Table of volume per atom, formation energy and band gap for crystals of space group Cmm2

The table lists the volume per atom, formation energy and band gap of 11 crystals of space group Cmm2, calculated with SCAN in VASP 6.6.1. The column for mean atomic mass is derived from the formula alone.

```
crystal      volume per atom (Å³)  mean atomic mass (u)  formation energy (eV/atom)  band gap (eV)
Si5C3                        12.2                  22.1                        0.50           0.00
V2MoO8                       12.9                  29.6                       -2.32           1.04
Ta2MoO8                      13.8                  53.3                       -2.72           1.58
Ta2WMoSi8                    13.8                  72.2                       -0.35           0.00
Nb2MoO8                      14.2                  37.3                       -2.52           1.63
Hf2WMoSi8                    14.5                  71.8                       -0.29           0.00
Si5Sn2C                      20.3                  48.7                        0.38           0.00
Si5Ge3                       21.0                  44.8                        0.02           0.58
Si5GeSn2                     23.5                  56.3                        0.13           0.37
Al2Ga2SbAs3                  24.3                  67.5                       -0.38           0.64
Si5Sn2Pb                     25.3                  73.1                        0.23           0.00
```

Crystals with a higher formation energy mostly have a smaller band gap. One exception: Si5GeSn2 has a higher formation energy than Ta2WMoSi8 (0.13 eV/atom against -0.35 eV/atom), while its band gap is larger (0.37 eV against 0.00 eV).